Computed mean nearest-neighbour distance and density for crystals with the spinel structure

For 8 crystals with the spinel structure, the table gives the mean nearest-neighbour distance and density as PET-OMat-S calculations in UPET 0.3.1 yield them. The mean atomic mass does not come from the calculations but follows directly from the formula.

| crystal | mean nearest-neighbour distance (Å) | density (g/cm³) | mean atomic mass (u) |
|---|---|---|---|
| MgSc2Se4 | 2.6258 | 4.02 | 61.44 |
| Sc2MnSe4 | 2.5836 | 4.42 | 65.82 |
| Cr2CuS4 | 2.2970 | 4.14 | 42.25 |
| In2CdO4 | 2.2195 | 6.63 | 58.01 |
| CoRh2O4 | 2.0256 | 6.89 | 46.96 |
| CaCo2O4 | 1.9874 | 4.80 | 31.71 |
| LiNb2O4 | 1.9838 | 5.27 | 36.68 |
| MnAl2O4 | 1.9600 | 4.01 | 24.70 |

The mean atomic mass and the mean nearest-neighbour distance mostly rise together in this table. One exception involves Sc2MnSe4 and MgSc2Se4. Although Sc2MnSe4 has the higher mean atomic mass, with 65.82 u against 61.44 u, its mean nearest-neighbour distance of 2.5836 Å is smaller than that of MgSc2Se4, 2.6258 Å.